**Comparing defect formation energy, outward shift of the neighbours and maximum shift of a host atom across gallium vacancies in crystals that contain nitrogen**

The table below gives the defect formation energy, outward shift of the neighbours and maximum shift of a host atom for 7 gallium vacancies in crystals that contain nitrogen. All numbers come from MACE-MPA-0 calculations run in MACE 0.3.16.

| crystal | crystal structure | defect | defect formation energy (eV) | mean outward shift of neighbours (Å) | max. shift of a host atom (Å) |
|---|---|---|---|---|---|
| GaAl3N4 | C222 | Ga vacancy, −2.4% biaxial strain in the (110) plane, cell of 31 atoms | 6.96 | 0.13 | 0.135 |
| AlGa3InN5 | Cm | Ga vacancy (site 1 of 3), cell of 29 atoms | 6.70 | 0.20 | 0.248 |
| AlGa2In3N6 | Cm | Ga vacancy (site 1 of 2), cell of 35 atoms | 6.21 | 0.22 | 0.338 |
| GaIn3N4 | P3m1 | Ga vacancy, cell of 31 atoms | 5.56 | 0.22 | 0.229 |
| Sc3Ga2InN6 | Cm | Ga vacancy (site 2 of 2), cell of 23 atoms | 3.58 | 0.16 | 0.267 |
| ScGaN2 | Pmmn | Ga vacancy, cell of 31 atoms | 3.12 | 0.13 | 0.204 |
| Sc3AlGaN5 | I4mm | Ga vacancy, cell of 49 atoms | 1.99 | 0.23 | 0.271 |

The columns for maximum shift of a host atom and outward shift of the neighbours show a trend. The outward shift of the neighbours mostly increases as the maximum shift of a host atom increases. One exception can be seen when the Ga vacancy in Sc3Ga2InN6 is compared with the Ga vacancy in GaIn3N4. The Ga vacancy in Sc3Ga2InN6 has the larger maximum shift of a host atom, 0.267 Å against 0.229 Å. But its outward shift of the neighbours is smaller, 0.16 Å against 0.22 Å. Of the crystals in the table, 4 contain indium. Their mean outward shift of the neighbours is 0.20 Å. The mean outward shift of the neighbours of all others is 0.16 Å.

Every defect in this list is neutral. Atoms are exchanged with the pure elements to form it, and the energies are given on that basis.